## Crystals of space group P3m1: calculated density, mean nearest-neighbour distance and maximum atomic spin moment

We calculate the density, mean nearest-neighbour distance and maximum atomic spin moment of 11 crystals of space group P3m1 with PBEsol, using VASP, and collect the results in the table below. Note the difference in origin: the calculations give the other values, while the formula gives the mean atomic mass.

| crystal | mean atomic mass (u) | density (g/cm³) | mean nearest-neighbour distance (Å) | max. spin moment of an atom (μB) |
|---|---|---|---|---|
| In2Co2NiAu | 101 | 11.7 | 2.615 | 0.88 |
| Co3Ru2Mo | 79 | 10.7 | 2.498 | 1.23 |
| TiNb2Co8W | 74 | 10.3 | 2.441 | 0.36 |
| CoAg | 83 | 10.1 | 2.522 | 1.69 |
| TaCrN2 | 65 | 9.5 | 1.910 | 1.46 |
| CoNiCu2 | 61 | 9.4 | 2.450 | 1.61 |
| AlCoAg | 65 | 7.8 | 2.504 | 0.97 |
| Ti4WCN4 | 44 | 7.5 | 2.117 | 0.30 |
| Al2CoCu | 44 | 5.6 | 2.475 | 1.69 |
| MnZn5O6 | 40 | 5.5 | 1.980 | 4.28 |
| Mn2PBr | 55 | 4.8 | 2.320 | 3.84 |

In2Co2NiAu has the highest density in the table, 11.7 g/cm³, and Mn2PBr has the lowest, 4.8 g/cm³. You can see a tendency for the mean atomic mass to be higher where the density is higher. Compare Ti4WCN4 and Mn2PBr: the density is 7.5 g/cm³ for Ti4WCN4 and 4.8 g/cm³ for Mn2PBr, while the mean atomic mass is 44 u and 55 u. So Ti4WCN4 has the higher density but a lower mean atomic mass. Why is Mn2PBr less dense than Ti4WCN4 when its atoms weigh more? Its atoms occupy 19.1 Å³ each, while those of Ti4WCN4 occupy 9.8 Å³, and this more than makes up for the extra mass. The mean density is 9.4 g/cm³ for the 7 crystals that contain cobalt and 6.8 g/cm³ for the rest.